## Computed surface energy and work function for films with (10-10) faces that contain nitrogen

We calculated the surface energy and work function of 11 films with (10-10) faces that contain nitrogen. The method was PBEsol, and the runs were done in VASP.

```
crystal          crystal structure    film  surface energy (J/m²)  work function (eV)
Al2PN(10-10)                  R-3m   4.5 Å                  1.084               4.418
Zr2TiN3(10-10)               P-3m1  10.9 Å                  2.855               3.598
Zr2HfCN2(10-10)              P-3m1   5.6 Å                  2.995               3.579
Ti3CN2(10-10)                P-3m1   7.8 Å                  3.354               3.895
MgGeN2(10-10)                 R-3m   4.3 Å                  2.410               4.817
ZrV2N3(10-10)                P-3m1   5.2 Å                  2.260               4.584
HfTiN2(10-10)                P-3m1   7.9 Å                  1.899               4.101
TiWN2(10-10)                 P-3m1   4.9 Å                  2.231               4.330
HfN(10-10)               NiAs type   8.1 Å                  2.441               3.804
ZrTiN2(10-10)                 R-3m   4.5 Å                  2.940               3.945
ZrTi2N3(10-10)               P-3m1   8.0 Å                  2.917               4.052
```

In the table, Ti3CN2(10-10) has the highest surface energy. That value is 3.354 J/m². At the other end sits Al2PN(10-10), with 1.084 J/m². Put the surface energy next to the work function. Where the surface energy is higher, the work function is mostly smaller. MgGeN2(10-10) and HfTiN2(10-10) break the pattern. The surface energy of MgGeN2(10-10) is higher: 2.410 J/m² against 1.899 J/m². But its work function is larger: 4.817 eV against 4.101 eV. Group the crystals. The 5 that contain zirconium have a mean surface energy of 2.793 J/m². The remaining ones have a mean of 2.236 J/m². Compare MgGeN2(10-10) and HfN(10-10). Their surface energy is nearly the same, 2.410 J/m² and 2.441 J/m². Their work function is clearly different, 4.817 eV and 3.804 eV.